The lattice parameter a, Young's modulus and Poisson's ratio below were calculated for 11 crystals with the zinc-blende structure with LDA, using Quantum ESPRESSO.

```
crystal,a (Å),Young's modulus (GPa),Poisson's ratio
BP,4.493,382,0.136
GaN,4.459,282,0.268
TiN,4.516,232,0.330
BSb,5.189,213,0.180
InN,4.938,146,0.336
AlP,5.426,121,0.276
GaSb,6.043,83,0.254
CdSe,6.016,45,0.371
MgSe,5.872,42,0.362
HgSe,6.071,40,0.385
NaF,4.985,17,0.434
```

The lattice parameter a ranges from 4.459 Å for GaN to 6.071 Å for HgSe. Young's modulus and lattice parameter a mostly run opposite: a higher Young's modulus usually comes with a smaller lattice parameter a. GaSb goes against this: its Young's modulus is higher than that of NaF (83 GPa against 17 GPa), yet its lattice parameter a is larger (6.043 Å against 4.985 Å). Mean lattice parameter a: 5.986 Å for the 3 crystals that contain selenium, 5.006 Å for the others.